Listed are 15 crystals that contain tungsten together with their volume per atom and density. The numbers come from calculations with PBE, run in VASP. The mean atomic mass is not a calculated result. It follows directly from the chemical formula.

| crystal | volume per atom (Å³) | density (g/cm³) | mean atomic mass (u) |
|---|---|---|---|
| Ti3W (I4/mmm) | 16.6 | 8.2 | 82 |
| WBr4Cl2 (Cmmm) | 35.6 | 3.8 | 82 |
| WTeS4 (Cmmm) | 22.8 | 5.3 | 73 |
| TaW2Ge3 (P-4m2) | 17.4 | 12.2 | 128 |
| WF3 (Fm-3m) | 9.9 | 10.1 | 60 |
| PtWC3 (cubic perovskite) | 12.1 | 11.4 | 83 |
| Al2W3 (R-3m) | 15.7 | 12.8 | 121 |
| WSi2 (I4_1md) | 16.5 | 8.1 | 80 |
| W3Ge2 (R-3m) | 16.1 | 14.4 | 139 |
| RbW2 (P6/mmm) | 31.9 | 7.9 | 151 |
| WS3 (ReO3 type) | 25.7 | 4.5 | 70 |
| Al3W (ReO3 type) | 30.5 | 3.6 | 66 |
| Ru2W (antifluorite) | 17.2 | 12.4 | 129 |
| NaW3 (P4/mmm) | 16.6 | 14.3 | 144 |
| WSe3 (Cu3Au type) | 18.5 | 9.4 | 105 |

At 14.4 g/cm³, W3Ge2 tops the table in density, while Al3W sits at the bottom with 3.6 g/cm³. Looking down the table, you will see that a smaller volume per atom mostly comes with a higher density, although not in every case. Compare NaW3 with WF3. The density is 14.3 g/cm³ for NaW3 and 10.1 g/cm³ for WF3, so NaW3 has the higher density. Even so, its volume per atom is larger: 16.6 Å³ against 9.9 Å³. Although the atoms of NaW3 take up more room than those of WF3, they are heavier on average (144 u against 60 u). As density is mean atomic mass divided by volume per atom, this makes NaW3 the denser one.